Band gap and density, computed for crystals that contain arsenic

This table lists band gap and density for 8 crystals that contain arsenic, all calculated with PW91 in GPAW 26.7.0.

```
crystal	structure	band gap (eV)	density (g/cm³)
Al3As2P	I-4m2	1.5	3.209
Al4SbAs3	P-43m	0.8	3.769
Al3InAs3P	Amm2	1.4	3.887
Al2GaSb2As	I-4m2	0.4	4.430
Ga4Sb2AsP	Pm	0.0	5.015
GaBAs2	P3m1	0.0	5.113
In3As2P	I-4m2	0.0	5.144
NbAs	I4_1md	0.0	7.868
```

Take the 4 crystals that contain aluminium: mean band gap 1.0 eV. The others: mean band gap 0.0 eV. Band gap and density mostly pull in opposite directions in this table. It doesn't hold for Al3InAs3P compared with Al4SbAs3. Its band gap is larger (1.4 eV against 0.8 eV), yet its density, at 3.887 g/cm³, is higher than that of Al4SbAs3, at 3.769 g/cm³.

Calculations like these don't tell us whether all of these crystals can actually be made. Some of them exist only on paper.